The table below contains 7 crystals that contain tin, together with their effective hole mass and formation energy as calculated in VASP with PBE.

| crystal | structure | hole mass (mₑ) | formation energy (eV/atom) |
|---|---|---|---|
| Cd2SnF6 | Cmmm | 3.1 | −2.191 |
| SiGeSnS6 | Cc | 1.4 | −0.385 |
| MgCd2SnS4 | Pmm2 | 0.9 | −0.679 |
| HfSn5C6 | P31m | 0.4 | 0.593 |
| SrZr2SnO6 | Pmm2 | 1.7 | −2.876 |
| HfSi2SnO8 | P1 | 1.8 | −2.544 |
| Si3SnC4 | R3m | 0.6 | 0.121 |

As a general tendency, the formation energy is lower where the effective hole mass is larger. One exception concerns Cd2SnF6 and SrZr2SnO6. The effective hole mass is larger for Cd2SnF6 (3.1 mₑ) than for SrZr2SnO6 (1.7 mₑ), while the formation energy of Cd2SnF6, at −2.191 eV/atom, is higher than that of SrZr2SnO6, at −2.876 eV/atom. Among these crystals, the formation energy of HfSn5C6 is the highest, at 0.593 eV/atom. That of SrZr2SnO6 is the lowest, at −2.876 eV/atom.